This table gives the maximum shift of a host atom, outward shift of the neighbours and defect formation energy of 14 point defects in crystals that contain platinum. Every value was computed with PBEsol using VASP.

| crystal | crystal structure | defect | max. shift of a host atom (Å) | mean outward shift of neighbours (Å) | defect formation energy (eV) |
|---|---|---|---|---|---|
| PdPt3S4 | Fmmm | Pd-on-Pt antisite (site 2 of 2), cell of 24 atoms | 0.013 | 0.0 | 0.084 |
| Al4CuPt | P4/mmm | Pt-on-Cu antisite, cell of 24 atoms | 0.036 | 0.0 | -2.106 |
| TiPtSn | half-Heusler | Pt-on-Sn antisite, cell of 24 atoms | 0.043 | 0.0 | 2.514 |
| AlCuPt2 | P4/mmm | Cu vacancy, cell of 31 atoms | 0.056 | 0.0 | 1.383 |
| PdPt | P4/mmm | Pd vacancy, −0.5% biaxial strain in the (001) plane, cell of 31 atoms | 0.081 | -0.1 | 1.223 |
| Al4Ni3Pt | P4/mmm | Al vacancy (13-fold site), cell of 31 atoms | 0.087 | 0.0 | 2.003 |
| CoPtO2 | R-3m | Pt-on-Co antisite, cell of 28 atoms | 0.104 | 0.1 | 3.562 |
| Al2NiCuPt | P3m1 | Al vacancy (next to 3 Al, 3 Cu, 2 Ni and 3 Pt), cell of 29 atoms | 0.143 | 0.0 | 3.108 |
| BaPtSi3 | I4mm | Ba vacancy, cell of 24 atoms | 0.146 | -0.1 | 3.721 |
| PtTe2 | CdI2 type | Te vacancy, cell of 26 atoms | 0.187 | 0.1 | 1.426 |
| Pt4Bi7Sb | R3 | Sb-on-Pt antisite (next to 6 Bi), cell of 24 atoms | 0.199 | 0.2 | 1.841 |
| Cu2Pt | I4/mmm | Pt-on-Cu antisite, cell of 27 atoms | 0.269 | 0.0 | -0.104 |
| PtSnTe2S2 | Cm | Sn-on-Te antisite (site 1 of 3), cell of 24 atoms | 0.337 | 0.0 | 0.245 |
| PdPtS4 | – | Pd vacancy, sheet, cell of 35 atoms | 0.615 | -0.2 | 2.825 |

At 3.721 eV, the defect formation energy of the Ba vacancy in BaPtSi3 is the highest listed. The Pt-on-Cu antisite in Al4CuPt sits at the other end with -2.106 eV. Sorted by defect formation energy, the crystals fall in no recognizable order of maximum shift of a host atom. All defects are neutral. Their energies refer to atoms exchanged with the pure elements.